For 10 crystals that contain barium, the effective electron mass, density and volume per atom were calculated with r2SCAN using VASP, and the results are given in the following table.

| crystal | structure | electron mass (mₑ) | density (g/cm³) | volume per atom (Å³) |
|---|---|---|---|---|
| BaCaZr2O6 | Cmmm | 0.538 | 5.3 | 14.171 |
| BaZr2PbO6 | Amm2 | 0.656 | 7.0 | 14.790 |
| BaCu2Se2 | I4/mmm | 0.260 | 6.5 | 21.713 |
| BaSrH3NO6 | P-6 | 2.960 | 3.8 | 12.157 |
| Ba2ZrPbO6 | Fm-3m | 0.372 | 7.3 | 15.295 |
| BaPdS3 | P6_3/mmc | 0.444 | 4.9 | 23.256 |
| BaHfSnPbO6 | P4mm | 0.428 | 8.7 | 14.050 |
| Ba4Ge2Te3Se4S | Pm | 0.490 | 5.0 | 33.640 |
| BaHfAl2O6 | R32 | 0.600 | 7.2 | 10.774 |
| Ba2RuBiO6 | Fm-3m | 1.718 | 7.4 | 15.314 |

Knowing the volume per atom of a crystal in this table gave little indication of its density. The densities reported here were the mean atomic mass divided by the volume per atom, taken in u and Å³ respectively and multiplied by 1.6605 to give g/cm³. Of the crystals in the table, BaHfSnPbO6 had the highest density, at 8.7 g/cm³, and BaSrH3NO6 the lowest, at 3.8 g/cm³. With almost the same volume per atom (14.171 Å³ against 14.050 Å³), BaCaZr2O6 and BaHfSnPbO6 still differed markedly in density (5.3 g/cm³ against 8.7 g/cm³).